I calculated the minimum direct gaps of 14 crystals that contain indium with G0W0@r2SCAN in VASP 6.6.1, and the table below lists the results. The crystal structures had been relaxed with HSE06 before these calculations. Unlike the other columns, the mean atomic mass is not computed but read off the formula.

| crystal | structure | mean atomic mass (u) | minimum direct gap (eV) |
|---|---|---|---|
| Ga3In2As5 | Imm2 | 81 | 0.867 |
| In2O3 | R-3c | 56 | 2.545 |
| ScInO3 | Pmn2_1 | 42 | 3.979 |
| In2Ag2TeSe3 | C2 | 101 | 0.829 |
| La2ScInO6 | P2_1/c | 53 | 5.455 |
| Na2InH4IO4 | P4/nmm | 30 | 5.734 |
| InAgO2 | R-3m | 64 | 2.522 |
| Sc3In3WO12 | R3 | 45 | 4.818 |
| AlInSbAs | P3m1 | 85 | 0.721 |
| Na2InH4BrO4 | P4/nmm | 26 | 6.119 |
| AlGa4InN6 | Cmmm | 42 | 2.527 |
| Na2InH4O4F | P4/nmm | 21 | 6.308 |
| Na2InH4ClO4 | P4/nmm | 22 | 6.422 |
| ScInB2O6 | R-3 | 28 | 6.777 |

Of all rows, ScInB2O6 shows the largest minimum direct gap, at 6.777 eV. The smallest minimum direct gap belongs to AlInSbAs, at 0.721 eV. On the whole the mean atomic mass falls as the minimum direct gap rises, with some exceptions. I note La2ScInO6 as an exception. Against AlGa4InN6, it has the larger minimum direct gap (5.455 eV against 2.527 eV), while its mean atomic mass is higher (53 u against 42 u). Taking only the 10 crystals that contain oxygen, I get a mean minimum direct gap of 5.068 eV. The others give 1.236 eV. I followed one element down its group: Na2InH4ClO4 6.422 eV, Na2InH4BrO4 6.119 eV, Na2InH4IO4 5.734 eV. The minimum direct gap falls at every step.